## Table of density, mean nearest-neighbour distance and formation energy for crystals that contain caesium

Below you'll find 7 crystals that contain caesium with their density, mean nearest-neighbour distance and formation energy. These are calculated values. The method was SevenNet-l3i5, run in SevenNet 0.13.0.

```
crystal             density (g/cm³)  mean nearest-neighbour distance (Å)  formation energy (eV/atom)
CsBrF6 (R-3)                   3.60                                2.069                      -1.608
CsRbZrCl6 (F-43m)              2.89                                2.776                      -2.014
Cs3As5O9 (P31m)                3.69                                2.000                      -1.457
Cs2Au2I3Br3 (Fmm2)             5.29                                2.894                      -0.917
Cs2CdCl4 (I4/mmm)              3.48                                2.906                      -1.681
Cs2LiScCl6 (R-3m)              3.04                                2.759                      -2.113
Cs2LiInCl6 (R-3m)              3.35                                2.799                      -1.698
```

Crystals with a higher formation energy mostly have a higher density as well. It is a tendency, not a strict rule. CsRbZrCl6 and Cs2LiScCl6 go against this. CsRbZrCl6 has the higher formation energy, -2.014 eV/atom against -2.113 eV/atom. Yet its density is lower, 2.89 g/cm³ against 3.04 g/cm³. Split the table by whether the crystals contain chlorine. The 4 that do average -1.877 eV/atom in formation energy, the others -1.327 eV/atom. Cs2Au2I3Br3 has the highest formation energy in the table, at -0.917 eV/atom. Cs2LiScCl6 has the lowest, at -2.113 eV/atom.